Computed outward shift of the neighbours and density of states near the Fermi level for a set of tantalum vacancies

This table shows the outward shift of the neighbours and density of states near the Fermi level of 8 tantalum vacancies. None of the values is measured: all were calculated in GPAW 26.7.0 with PBEsol.

| crystal | crystal structure | defect | mean outward shift of neighbours (Å) | DOS within 0.4 eV of the Fermi level (states/eV per atom) |
|---|---|---|---|---|
| Ta | bcc | Ta vacancy, cell of 31 atoms | -0.149 | 1.173 |
| TaGe2 | P6_222 | Ta vacancy, cell of 26 atoms | -0.058 | 0.331 |
| Ta5Ge3 | I4/mcm | Ta vacancy (11-fold site), cell of 31 atoms | -0.052 | 0.361 |
| Ti2TaAl5 | P4/mmm | Ta vacancy, cell of 31 atoms | -0.035 | 0.596 |
| Ta3NbC4 | I4/mmm | Ta vacancy (site 2 of 2), cell of 31 atoms | 0.022 | 0.304 |
| TiTaNbC3 | P3m1 | Ta vacancy, cell of 23 atoms | 0.042 | 0.286 |
| HfTa4C5 | C2/m | Ta vacancy (site 2 of 2), cell of 29 atoms | 0.066 | 0.252 |
| TaSiC2 | R3m | Ta vacancy, cell of 27 atoms | 0.074 | 0.245 |

- The density of states near the Fermi level of the Ta vacancy in Ta, 1.173 states/eV per atom, is the highest in the table, while that of the Ta vacancy in TaSiC2, 0.245 states/eV per atom, is the lowest.
- The density of states near the Fermi level and the outward shift of the neighbours tend to move in opposite directions: where the density of states near the Fermi level is higher, the outward shift of the neighbours is mostly smaller.
- The tendency is not without exceptions. Compare the Ta vacancy in Ti2TaAl5 with the Ta vacancy in TaGe2: the density of states near the Fermi level of the Ta vacancy in Ti2TaAl5, 0.596 states/eV per atom, is higher than the 0.331 states/eV per atom of the Ta vacancy in TaGe2, and yet the outward shift of the neighbours of the Ta vacancy in Ti2TaAl5, -0.035 Å, is larger than that of the Ta vacancy in TaGe2, -0.058 Å.